Below are 13 crystals of space group Pm that contain sulfur. For each, the table gives formation energy and volume per atom as calculated with r2SCAN+rVV10 in VASP.

| crystal | formation energy (eV/atom) | volume per atom (Å³) |
|---|---|---|
| ReMoS4 | −0.736 | 17.9 |
| WMoSeS3 | −0.934 | 18.7 |
| WSeS | −0.785 | 19.5 |
| MoSeS | −0.769 | 19.7 |
| WMo3Te3Se3S2 | −0.592 | 21.9 |
| MoSnSeS3 | −0.428 | 22.0 |
| Ge2SeS | −0.263 | 22.4 |
| W4Te3Se4S | −0.437 | 22.4 |
| WMo3Te4Se3S | −0.500 | 23.3 |
| Ge4Te2SeS | −0.113 | 25.4 |
| Sn4Te2Se3S3 | −0.369 | 26.6 |
| Ge2Sn2Te2SeS | −0.223 | 27.5 |
| Sn8Te3Se4S | −0.392 | 29.0 |

Formation energy and volume per atom tend to rise together. Where the formation energy is higher, the volume per atom is mostly larger. Compare Ge4Te2SeS with Sn8Te3Se4S. Ge4Te2SeS has the higher formation energy (−0.113 eV/atom against −0.392 eV/atom), but its volume per atom is smaller (25.4 Å³ against 29.0 Å³). For volume per atom, the top value is 29.0 Å³, for Sn8Te3Se4S. The bottom value is 17.9 Å³, for ReMoS4. The 7 crystals that contain tellurium have a mean volume per atom of 25.2 Å³. The others have a mean volume per atom of 20.0 Å³.